### Computed band gap and energy above the bulk across sheets that contain tellurium

Calculated with PBE+D4 in VASP 6.6.1, the band gap and energy above the bulk of 7 sheets that contain tellurium are collected in the table below.

```
crystal           form  band gap (eV)  energy above the bulk (J/m²)
In2TeSe   single layer          1.145                         0.309
BiTeI         3 layers          0.870                         0.328
Sb2TeSe2  single layer          0.847                         0.413
Bi2Te2Se      3 layers          0.388                         0.419
Bi2Te3        3 layers          0.460                         0.443
Sb2Te3        2 layers          0.524                         0.535
Sb2Te2Se      3 layers          0.201                         0.579
```

Where band gap is larger, energy above the bulk is usually lower. One exception: Sb2Te3 has the larger band gap (0.524 eV against 0.388 eV for Bi2Te2Se), yet its energy above the bulk (0.535 J/m²) is higher than that of Bi2Te2Se (0.419 J/m²).